Calculated density, elastic constant C11, elastic constant C13 and bulk modulus for crystals that contain aluminium

The table below holds calculated values of density, elastic constant C11, elastic constant C13 and bulk modulus for 20 crystals that contain aluminium. All of them come from PET-MAD-S 1.6 runs in UPET 0.3.1.

\begin{tabular}{lrrrrr}
\hline
crystal & structure & density (g/cm³) & C11 (GPa) & C13 (GPa) & bulk modulus (GPa) \\
\hline
Al3Ga4InSb8 & R3m & 5.03 & 88 & 25.1 & 48 \\
AlGa3Sb4 & P-4m2 & 5.16 & 91 & 37.2 & 49 \\
AlGaIn2Sn8P4 & P-6m2 & 6.03 & 71 & 36.8 & 50 \\
AlGa2Sb3 & P3m1 & 5.05 & 92 & 25.8 & 50 \\
Al4Ga4Sb7As & R3m & 4.81 & 96 & 27.2 & 52 \\
AlGaIn4As6 & P3m1 & 5.24 & 100 & 30.3 & 59 \\
Al2Sn & CdI2 type & 4.81 & 77 & 53.5 & 63 \\
AlCuSn2P4 & I-4 & 4.24 & 99 & 56.5 & 71 \\
Al2BAsP2 & P3m1 & 3.05 & 173 & 43.9 & 93 \\
HfAl & P4/mmm & 9.27 & 191 & 86.3 & 113 \\
Ti3Nb2Al3 & P6\_3/mcm & 4.89 & 215 & 68.4 & 116 \\
AlCu2Ag & R-3m & 8.02 & 221 & 62.1 & 123 \\
Al5Mo & P6\_322 & 4.24 & 235 & 54.7 & 123 \\
Al3AsN2 & P3m1 & 3.73 & 193 & 100.8 & 133 \\
Y4AlGa3N8 & P-4 & 5.22 & 269 & 127.5 & 143 \\
LaAlInN3 & P3m1 & 6.96 & 238 & 91.8 & 162 \\
Al3CuIrMo3 & P3m1 & 8.31 & 269 & 99.1 & 164 \\
Al5PtW2 & P4/mmm & 9.58 & 264 & 101.7 & 172 \\
ScAl4InN6 & P3m1 & 4.09 & 308 & 110.0 & 179 \\
ScAl2InN4 & R-3m & 5.56 & 450 & 89.5 & 226 \\
\hline
\end{tabular}

Across these crystals, the density does not follow the elastic constant C11 in any clear way. Averaged over the 4 crystals that contain arsenic, the density is 4.21 g/cm³. The remaining crystals average 6.03 g/cm³. Nearly equal elastic constants C11, 191 GPa for HfAl and 193 GPa for Al3AsN2, come with densities that differ clearly, 9.27 g/cm³ and 3.73 g/cm³. Al2BAsP2 shows the lowest density, 3.05 g/cm³, and Al5PtW2 the highest, 9.58 g/cm³.